## Data for crystals of space group I4_1md: density of states near the Fermi level, minimum optical phonon frequency and lattice parameter a

Values of density of states near the Fermi level, minimum optical phonon frequency and lattice parameter a are given for 7 crystals of space group I4_1md. They were obtained from r2SCAN calculations run in the unnamed code.

```
crystal  DOS within 0.2 eV of the Fermi level (states/eV per atom)  min. optical phonon at Γ (cm⁻¹)   a (Å)
LaIrP                                                        0.584                             81.9  4.1672
TiMoN                                                        0.691                            118.8  4.2274
TiWN                                                         0.492                            120.6  4.2397
WMoC                                                         0.370                            120.8  4.2976
ZrNbCN                                                       0.305                            152.4  4.5397
TiMoC                                                        0.621                            174.8  4.2479
TiNbCN                                                       0.330                            193.3  4.3632
```

A larger lattice parameter a mostly goes with a lower density of states near the Fermi level in these crystals. Counter to this, TiMoN combines a larger lattice parameter a than LaIrP (4.2274 Å against 4.1672 Å) with a higher density of states near the Fermi level (0.691 states/eV per atom against 0.584 states/eV per atom).

The density of states near the Fermi level ranges from 0.305 states/eV per atom for ZrNbCN to 0.691 states/eV per atom for TiMoN. Mean density of states near the Fermi level: 0.406 states/eV per atom for the 4 crystals that contain carbon, 0.589 states/eV per atom for the rest. The lattice parameter a of TiMoN, 4.2274 Å, is close to that of TiWN, 4.2397 Å. Their density of states near the Fermi level differs markedly, 0.691 states/eV per atom against 0.492 states/eV per atom.